# Net spin moment per atom and mean nearest-neighbour distance across crystals that contain selenium

For 8 crystals that contain selenium, the table gives the net spin moment per atom and mean nearest-neighbour distance as calculated with vdW-DF-cx in SIESTA.

```
crystal     structure  net moment per atom (μB)  mean nearest-neighbour distance (Å)
FePb2TeSe2       P3m1                      0.67                               2.8937
RuPbSe4          Cmmm                      0.00                               2.5483
ReMoSe4         P-6m2                      0.05                               2.5466
Cr4Te3Se         P4mm                      0.17                               2.5310
VPtSe4           P2/m                      0.20                               2.5295
Fe4Te3Se         P4mm                      1.07                               2.5145
Mn4Te3Se         P4mm                      0.76                               2.5068
LiCrSeS           R3m                      0.75                               2.4918
```

Mean nearest-neighbour distance and net spin moment per atom mostly run opposite: a larger mean nearest-neighbour distance usually comes with a smaller net spin moment per atom. One exception is FePb2TeSe2 compared with ReMoSe4: a larger mean nearest-neighbour distance (2.8937 Å against 2.5466 Å), but a larger net spin moment per atom (0.67 μB against 0.05 μB).